Minimum direct gap, surface energy and electron affinity for films that contain caesium

For 11 films that contain caesium, minimum direct gap, surface energy and electron affinity were calculated with PBEsol, using VASP 6.6.1.

| crystal | crystal structure | film | minimum direct gap (eV) | surface energy (J/m²) | electron affinity (eV) |
|---|---|---|---|---|---|
| CsPbI3(010) | Pnma | 7.1 Å | 2.503 | 0.183 | 3.4 |
| Cs2S3(100) | Cmc2_1 | 15.1 Å | 1.434 | 0.182 | 2.8 |
| Cs2NiF6(110) | Fm-3m | 9.4 Å | 1.407 | 0.165 | 6.0 |
| Cs2NaBr3(11-20) | P-3m1 | 7.1 Å | 3.674 | 0.165 | 1.7 |
| Cs5Br4Cl(100) | I4/m | 5.6 Å | 4.146 | 0.127 | 1.3 |
| Cs2NaScI6(110) | Fm-3m | 16.8 Å | 2.152 | 0.121 | 3.6 |
| CsRbCl2(110) | P4/mmm | 13.5 Å | 4.605 | 0.095 | 1.2 |
| CsTlICl(110) | P4mm | 10.2 Å | 2.737 | 0.087 | 2.2 |
| Cs2RbI3(110) | I4/mmm | 15.1 Å | 3.879 | 0.074 | 1.6 |
| Cs2TeI6(111) | Fm-3m | 20.1 Å | 1.272 | 0.060 | 4.4 |
| Cs2SnI4Br2(110) | Imm2 | 6.6 Å | 0.784 | 0.056 | 4.9 |

The electron affinity and the minimum direct gap tend to move in opposite directions: a larger electron affinity mostly comes with a smaller minimum direct gap. An exception: CsPbI3(010) has a larger electron affinity than Cs2S3(100) (3.4 eV against 2.8 eV), while its minimum direct gap is larger (2.503 eV against 1.434 eV). The minimum direct gap is largest for CsRbCl2(110), at 4.605 eV, and smallest for Cs2SnI4Br2(110), at 0.784 eV. The 3 crystals that contain chlorine have a mean minimum direct gap of 3.829 eV, the others one of 2.138 eV.